In VASP 6.6.1, we ran PBEsol calculations on 14 crystals with the half-Heusler structure. The table holds the resulting maximum zone-centre phonon frequency without LO shift and elastic constant C44.

```
crystal  max. phonon at Γ, no LO shift (cm⁻¹)  C44 (GPa)
YCdPb                                  152.04          8
ZnGaAu                                 157.68         18
CaMgGe                                 225.78         26
LiHgAs                                 233.77         30
TbNiSb                                 176.82         47
TaRuBi                                 213.11         51
LiCuS                                  389.85         52
NbCoPb                                 242.94         52
PtRhSi                                 363.94         58
HfGaAu                                 176.11         74
TaRuSb                                 235.04         77
TaNiSi                                 310.03         80
TaRuAs                                 247.69         83
TaAlPt                                 291.23        101
```

The maximum zone-centre phonon frequency without LO shift ranges from 152.04 cm⁻¹ for YCdPb to 389.85 cm⁻¹ for LiCuS. The maximum zone-centre phonon frequency without LO shift and the elastic constant C44 tend to move together in this table, although not every pair of crystals follows the pattern. Not every pair fits. Take LiHgAs (maximum zone-centre phonon frequency without LO shift 233.77 cm⁻¹, elastic constant C44 30 GPa) and HfGaAu (maximum zone-centre phonon frequency without LO shift 176.11 cm⁻¹, elastic constant C44 74 GPa): LiHgAs has the higher maximum zone-centre phonon frequency without LO shift, yet its elastic constant C44 is lower. The series TaRuAs 247.69 cm⁻¹, TaRuSb 235.04 cm⁻¹, TaRuBi 213.11 cm⁻¹ replaces one element by the next one down its group, and each replacement lowers the maximum zone-centre phonon frequency without LO shift.